The following table contains calculated defect formation energy and maximum shift of a host atom for 12 point defects in crystals that contain titanium. The calculations used PET-MAD-S 1.6 as implemented in UPET 0.3.1.

| crystal | crystal structure | defect | defect formation energy (eV) | max. shift of a host atom (Å) |
|---|---|---|---|---|
| HfTiN2 | P4/mmm | N interstitial, cell of 33 atoms | 2.66 | 0.7 |
| TiSiGeC | P3m1 | C vacancy, cell of 35 atoms | 0.29 | 0.6 |
| Hf2TiC3 | P-3m1 | C interstitial, cell of 25 atoms | 2.73 | 0.4 |
| LiTiS2 | P-3m1 | Li interstitial, cell of 37 atoms | -0.17 | 0.3 |
| Ti3AlN4 | P3m1 | Li interstitial, cell of 33 atoms | 1.53 | 0.2 |
| TiNbAl6 | C2/m | H interstitial, cell of 25 atoms | 0.47 | 0.1 |
| TiTa3Nb2C3 | Cm | C vacancy (next to 1 Nb and 5 Ta), cell of 26 atoms | 2.71 | 0.1 |
| Hf2Ti2CN3 | P4/mmm | N vacancy (next to 4 Hf and 2 Ti), cell of 31 atoms | 3.48 | 0.0 |
| Ti2TaAl5 | P4/mmm | Ta vacancy, cell of 31 atoms | 1.25 | 0.0 |
| Ti2TaRu3 | P4/mmm | Ta-on-Ti antisite, cell of 24 atoms | 0.99 | 0.0 |
| Ti4C3N | R-3m | C-on-N antisite, cell of 32 atoms | 2.04 | 0.0 |
| Ti5Nb | P6/mmm | Nb-on-Ti antisite (14-fold site), cell of 36 atoms | 0.16 | 0.0 |

The defect formation energy is highest for the N vacancy in Hf2Ti2CN3, at 3.48 eV, and lowest for the Li interstitial in LiTiS2, at -0.17 eV. The values show no systematic dependence of the defect formation energy on the maximum shift of a host atom. The mean defect formation energy is 2.96 eV for the 3 crystals that contain hafnium and 1.03 eV for the rest. Only neutral defects are treated, and the energies assume that atoms are exchanged with the pure elements.